### Calculated density and mean nearest-neighbour distance for crystals that contain cobalt

The table below lists the density and mean nearest-neighbour distance of 11 crystals that contain cobalt, all of which I calculated with MACE-MPA-0 in MACE.

| crystal | density (g/cm³) | mean nearest-neighbour distance (Å) |
|---|---|---|
| Cr2CoO4 (spinel) | 5.02 | 1.99 |
| CoNi3Si4 (P2_1/m) | 6.04 | 2.28 |
| Co3NiSi8 (Cmmm) | 4.88 | 2.32 |
| Co4Si3Ge (Amm2) | 7.06 | 2.34 |
| Co4SnP (P-6m2) | 8.71 | 2.38 |
| TaCo6SiGe (P-6) | 9.96 | 2.40 |
| AlCo3 (Immm) | 7.38 | 2.45 |
| AlFeCo2 (Cmmm) | 7.13 | 2.46 |
| MnCo (R-3m) | 8.81 | 2.48 |
| GaCo4Ni3 (P4/mmm) | 8.87 | 2.49 |
| Nb3Co3Ni5 (Cm) | 8.93 | 2.56 |

I find the highest density for TaCo6SiGe and the lowest for Co3NiSi8, at 9.96 g/cm³ and 4.88 g/cm³ respectively. Where one crystal has a higher density than another, its mean nearest-neighbour distance is usually larger too. TaCo6SiGe has a higher density than MnCo (9.96 g/cm³ against 8.81 g/cm³), yet its mean nearest-neighbour distance is smaller: 2.40 Å against 2.48 Å.